**Films with (110) faces: electron affinity, ionisation energy and minimum direct gap**

The table lists the electron affinity, ionisation energy and minimum direct gap of 20 films with (110) faces. All values were calculated with r2SCAN in the unnamed code.

<table>
<tr><th>crystal</th><th>crystal structure</th><th>film</th><th>electron affinity (eV)</th><th>ionisation energy (eV)</th><th>minimum direct gap (eV)</th></tr>
<tr><td>Li4HN(110)</td><td>I4_1/a</td><td>8.5 Å</td><td>1.32</td><td>3.552</td><td>2.247</td></tr>
<tr><td>Y2Si2O7(110)</td><td>C2/m</td><td>10.8 Å</td><td>1.66</td><td>6.517</td><td>4.857</td></tr>
<tr><td>ScN(110)</td><td>zinc blende</td><td>6.8 Å</td><td>1.85</td><td>3.741</td><td>2.110</td></tr>
<tr><td>ThSiO4(110)</td><td>I4_1/amd</td><td>7.6 Å</td><td>2.62</td><td>7.239</td><td>4.618</td></tr>
<tr><td>Sn(110)</td><td>diamond</td><td>4.7 Å, H-capped</td><td>3.44</td><td>5.032</td><td>1.833</td></tr>
<tr><td>ZnS(110)</td><td>zinc blende</td><td>15.4 Å</td><td>3.45</td><td>6.316</td><td>2.861</td></tr>
<tr><td>Mg2C(110)</td><td>antifluorite</td><td>7.7 Å</td><td>3.46</td><td>3.997</td><td>0.538</td></tr>
<tr><td>ThBaTe4(110)</td><td>C2/m</td><td>11.4 Å</td><td>3.57</td><td>5.079</td><td>1.506</td></tr>
<tr><td>MgHgTe2(110)</td><td>I-42d</td><td>6.8 Å</td><td>3.67</td><td>5.533</td><td>1.868</td></tr>
<tr><td>InSb(110)</td><td>zinc blende</td><td>4.6 Å</td><td>3.70</td><td>5.007</td><td>1.605</td></tr>
<tr><td>In2AsP(110)</td><td>–</td><td>8 Å, As at the surface</td><td>3.78</td><td>5.246</td><td>1.469</td></tr>
<tr><td>InP(110)</td><td>–</td><td>8 Å, P at the surface</td><td>3.90</td><td>5.516</td><td>1.615</td></tr>
<tr><td>Cd2SeS(110)</td><td>I-42d</td><td>6.3 Å</td><td>3.97</td><td>5.985</td><td>2.012</td></tr>
<tr><td>GaAlSb2(110)</td><td>I-42d</td><td>8.7 Å</td><td>3.99</td><td>4.934</td><td>1.424</td></tr>
<tr><td>Li5Zn7Cu2P7(110)</td><td>–</td><td>14 Å, Cu at the surface</td><td>4.06</td><td>4.843</td><td>1.008</td></tr>
<tr><td>HfCu2Se3(110)</td><td>C2/m</td><td>7.5 Å</td><td>4.08</td><td>5.402</td><td>1.321</td></tr>
<tr><td>NbRuSb(110)</td><td>half-Heusler</td><td>8.7 Å</td><td>4.08</td><td>4.267</td><td>0.346</td></tr>
<tr><td>HgTe(110)</td><td>zinc blende</td><td>9.2 Å</td><td>4.15</td><td>5.129</td><td>0.977</td></tr>
<tr><td>InAgSe2(110)</td><td>I-42d</td><td>8.6 Å</td><td>4.45</td><td>5.896</td><td>1.444</td></tr>
<tr><td>BAs(110)</td><td>zinc blende</td><td>15.3 Å</td><td>4.75</td><td>5.276</td><td>1.742</td></tr>
</table>

In most cases, a larger minimum direct gap goes with a smaller electron affinity. There may be exceptions. BAs(110) and Mg2C(110) go against this trend. The minimum direct gap of BAs(110) is larger (1.742 eV against 0.538 eV). But its electron affinity is larger (4.75 eV against 3.46 eV). Y2Si2O7(110) has the largest minimum direct gap in the table, at 4.857 eV. NbRuSb(110) has the smallest minimum direct gap, at 0.346 eV.